The table lists density and formation energy for 11 crystals that contain copper. All values were calculated with PBEsol in GPAW.

```
crystal    structure  density (g/cm³)  formation energy (eV/atom)
Ba2CuHgO4     P4/mmm            6.960                     -1.6604
NaCuO         I4/mmm            3.788                     -0.9604
Al5CuPt2          Pm            8.326                     -0.5112
GaCuTeSe          Cc            5.842                     -0.3463
CuP2          P2_1/c            4.414                     -0.1553
Ga6CuIr        P-6m2            8.686                     -0.1094
BaGaCuH6       F-43m            4.450                     -0.1042
Cu2AgSn2        P3m1            8.630                      0.0309
In3Cu3Ag4       Amm2            9.399                      0.0861
CuAg            R-3m            9.984                      0.1123
NiCu2Bi      Heusler           10.995                      0.2941
```

- No crystal in the table exceeds NiCu2Bi in formation energy, at 0.2941 eV/atom. None falls below Ba2CuHgO4, at -1.6604 eV/atom.
- Where the density is higher, the formation energy is mostly higher too.
- Exceptions exist. Take Ba2CuHgO4: its density, 6.960 g/cm³, is higher than that of CuP2, 4.414 g/cm³. Yet its formation energy, -1.6604 eV/atom, is lower than that of CuP2, -0.1553 eV/atom.
- Averaged over the 3 crystals that contain silver, the formation energy is 0.0764 eV/atom. Over all other crystals it is -0.4441 eV/atom.